For 12 crystals that contain phosphorus, I calculated the density, effective hole mass and band gap with SCAN in VASP. The results are in the table below.

\begin{tabular}{lrrrr}
\hline
crystal & structure & density (g/cm³) & hole mass (mₑ) & band gap (eV) \\
\hline
AlGa2As2P & P3m1 & 4.391 & 0.17 & 1.34 \\
Al4InP5 & R3m & 2.934 & 0.39 & 1.40 \\
GaIn4AsP4 & Imm2 & 4.854 & 0.15 & 0.80 \\
BP & wurtzite & 3.002 & 0.36 & 1.23 \\
GaB2PN2 & P3m1 & 4.280 & 0.37 & 1.04 \\
Al6Sb3As2P & Cm & 3.836 & 0.22 & 0.80 \\
AlTlAsP & R3m & 5.657 & 0.09 & 0.39 \\
B5As2P3 & R3m & 3.979 & 0.28 & 1.24 \\
ZnAlPS & R3m & 3.244 & 0.39 & 2.55 \\
InP & zinc blende & 4.749 & 0.16 & 0.99 \\
GaB3P4 & P-43m & 3.459 & 0.25 & 0.71 \\
Ga2BP3 & P3m1 & 3.902 & 0.25 & 1.12 \\
\hline
\end{tabular}

The band gap and the effective hole mass tend to rise together: crystals with a larger band gap mostly show a larger effective hole mass. An exception can be seen in AlGa2As2P, whose band gap (1.34 eV) is larger than that of GaB2PN2 (1.04 eV), while its effective hole mass (0.17 mₑ) is smaller than that of GaB2PN2 (0.37 mₑ). The band gap is largest for ZnAlPS and smallest for AlTlAsP, at 2.55 eV and 0.39 eV.

The calculations do not establish that all of these crystals can be made. Some of them have so far been described only on paper.